The table lists the mean nearest-neighbour distance, electronic permittivity and static permittivity of 7 crystals that contain boron, calculated with PBE in Quantum ESPRESSO 7.5.

| crystal | structure | mean nearest-neighbour distance (Å) | electronic relative permittivity | static relative permittivity |
|---|---|---|---|---|
| BC2N | Pmm2 | 1.5517 | 5.745 | 7 |
| BC2N | P222_1 | 1.5543 | 5.629 | 7 |
| AlB3N4 | P-43m | 1.6461 | 4.643 | 9 |
| AlBN2 | Cm | 1.6708 | 5.126 | 11 |
| B2PN | R3m | 1.6938 | 7.737 | 10 |
| B3SbAsP | P3m1 | 2.0498 | 10.333 | 11 |
| Al3BP4 | P-43m | 2.1776 | 9.277 | 11 |

Of all entries, Al3BP4 reaches the largest mean nearest-neighbour distance with 2.1776 Å, while BC2N (Pmm2) stays at 1.5517 Å, the smallest value listed. The static permittivity mostly follows the mean nearest-neighbour distance. A crystal whose mean nearest-neighbour distance is larger usually also has a higher static permittivity. B2PN goes against this tendency. Its mean nearest-neighbour distance is larger than that of AlBN2 (1.6938 Å against 1.6708 Å), yet its static permittivity is lower (10 against 11).